## Calculated density of states near the Fermi level and volume per atom of crystals of space group P3m1

Listed are 17 crystals of space group P3m1 with their density of states near the Fermi level and volume per atom, as calculated with rev-vdW-DF2 in Quantum ESPRESSO 7.5.

| crystal | DOS within 0.2 eV of the Fermi level (states/eV per atom) | volume per atom (Å³) |
|---|---|---|
| Si4GeC3 | 0.220 | 13.4 |
| HfC | 0.337 | 14.2 |
| CdGe2SnO5 | 0.093 | 14.7 |
| HfSi3Ge2C2 | 0.347 | 15.1 |
| Al2CuGeS5 | 0.357 | 17.6 |
| VGeSnC | 0.567 | 17.9 |
| WSeS | 0.376 | 19.3 |
| CdGePCl | 0.249 | 22.1 |
| CdGeSe | 0.304 | 23.4 |
| Ge2Sn3C | 0.292 | 23.4 |
| TiNbTe2Se2 | 0.701 | 24.9 |
| Ti2PtTe4Se2 | 0.506 | 25.3 |
| HgGeSe | 0.131 | 25.8 |
| Hf2Te2SeS | 0.194 | 26.8 |
| CdSiSbCl | 0.516 | 28.6 |
| InGe2SbTe5 | 0.330 | 29.8 |
| GeTe | 0.145 | 30.4 |

CdGe2SnO5 has the lowest density of states near the Fermi level (0.093 states/eV per atom), and TiNbTe2Se2 the highest (0.701 states/eV per atom). The density of states near the Fermi level of these crystals shows no clear dependence on their volume per atom. Crystals that contain germanium, 11 in number, average a density of states near the Fermi level of 0.276 states/eV per atom, the others 0.438 states/eV per atom. The volume per atom of Ti2PtTe4Se2 (25.3 Å³) is close to that of HgGeSe (25.8 Å³), while the density of states near the Fermi level is 0.506 states/eV per atom and 0.131 states/eV per atom respectively.